This brief covers 16 aluminium-doped crystals that contain silicon. Their substitution energy, change in volume per atom and distance to the site's neighbours were calculated with PBEsol, run in VASP.

| crystal | crystal structure | defect | substitution energy (eV) | change in volume (%) | mean distance to neighbours (Å) |
|---|---|---|---|---|---|
| SiGe2SnO8 | C2/m | Al-doped, cell of 48 atoms | -2.47 | -1.7 | 1.914 |
| TaSiAs | P4/nmm | Al-doped, cell of 24 atoms | 0.57 | 0.7 | 2.583 |
| Si3Ge3C2 | P3m1 | Al-doped, cell of 32 atoms | -1.41 | 1.2 | 2.097 |
| NbSi3C4 | P3m1 | Al-doped, cell of 32 atoms | 0.53 | 1.1 | 1.993 |
| SiSn | R-3m | Al-doped, cell of 28 atoms | 0.44 | 0.7 | 2.586 |
| Si3Ge5 | P-43m | Al-doped, cell of 32 atoms | 0.26 | 0.6 | 2.457 |
| RuSi | CsCl type | Al-doped, cell of 32 atoms | -0.43 | 0.1 | 2.555 |
| SiPbC2 | P-4m2 | Al-doped, cell of 32 atoms | -2.52 | -2.5 | 2.040 |
| Ru2SiGe | P4/mmm | Al-doped, cell of 32 atoms | -1.18 | -0.3 | 2.597 |
| Co2NiSi6 | P-3m1 | Al-doped, cell of 36 atoms | 3.13 | 2.6 | 2.488 |
| W3Si5Ge | Cm | Al-doped, cell of 27 atoms | 0.21 | 0.5 | 2.646 |
| CoSi | P2_13 | Al-doped, cell of 32 atoms | 0.33 | 0.7 | 2.544 |
| CdSiTeC | R3m | Al-doped, cell of 28 atoms | -1.93 | -2.2 | 1.999 |
| Si7C | R3 | Al-doped, cell of 32 atoms | 0.66 | 0.8 | 2.029 |
| Si3GeO8 | P2/m | Al-doped, cell of 48 atoms | 0.87 | 0.9 | 1.875 |
| SiGe | zinc blende | Al-doped, cell of 32 atoms | 0.34 | 0.6 | 2.447 |

As a tendency, a higher substitution energy goes with a larger change in volume per atom. For Al-doped SiGe and Al-doped Si3Ge3C2 the order is different: Al-doped SiGe has the higher substitution energy (0.34 eV versus -1.41 eV), while its change in volume per atom (0.6 %) is smaller than that of Al-doped Si3Ge3C2 (1.2 %). Of all the entries, Al-doped Co2NiSi6 has the highest substitution energy, at 3.13 eV. The lowest substitution energy, -2.52 eV, is found for Al-doped SiPbC2.

Only neutral defects are considered, with atoms exchanged with the pure elements.